# The effective hole mass, effective electron mass and minimum direct gap of selected crystals of four elements, as calculated

What follows is a table of effective hole mass, effective electron mass and minimum direct gap for 13 crystals of four elements, computed with GPAW 26.7.0 at the PBE level. The geometries come from an earlier relaxation with PBEsol and were kept as they were for the present calculations. The mean atomic mass listed here follows from the formula and is therefore independent of the calculations.

| crystal | structure | hole mass (mₑ) | electron mass (mₑ) | minimum direct gap (eV) | mean atomic mass (u) |
|---|---|---|---|---|---|
| Al3Ga2InP6 | Cm | 0.28 | 0.35 | 1.7 | 43.4 |
| HfGeSn2O8 | Pm | 2.43 | 0.33 | 2.2 | 51.4 |
| Al2GaInS6 | R3 | 0.65 | 0.16 | 1.8 | 43.1 |
| BaTiAl2O6 | R32 | 1.00 | 1.05 | 1.7 | 33.5 |
| BaZr2PbO6 | Amm2 | 1.43 | 0.64 | 3.8 | 62.3 |
| Bi3SbTe3S3 | Cm | 0.30 | 0.20 | 0.7 | 122.8 |
| AlGa2SbAs2 | Pmn2_1 | 0.11 | 0.05 | 0.6 | 73.0 |
| ScAlIn2As4 | P3m1 | 0.21 | 0.08 | 0.6 | 75.2 |
| ZnCd3Se2S2 | Cmm2 | 0.25 | 0.10 | 1.0 | 78.1 |
| HfTiPb2O6 | Fm-3m | 0.45 | 0.80 | 2.5 | 73.7 |
| ScGa2InO6 | P-3m1 | 2.15 | 0.30 | 2.3 | 39.5 |
| BaLiGaP2 | I-4m2 | 0.27 | 0.30 | 0.5 | 55.2 |
| YScH6O6 | P-6 | 1.07 | 0.61 | 4.3 | 16.9 |

Across the table, crystals with a larger effective hole mass tend to have a larger minimum direct gap as well, although the trend is not strict. One departure from this trend is HfGeSn2O8: its effective hole mass of 2.43 mₑ is larger than that of YScH6O6 (1.07 mₑ), yet its minimum direct gap, 2.2 eV, is smaller than the 4.3 eV of YScH6O6. The 6 crystals that contain oxygen have a mean effective hole mass of 1.42 mₑ, compared with 0.30 mₑ for the rest.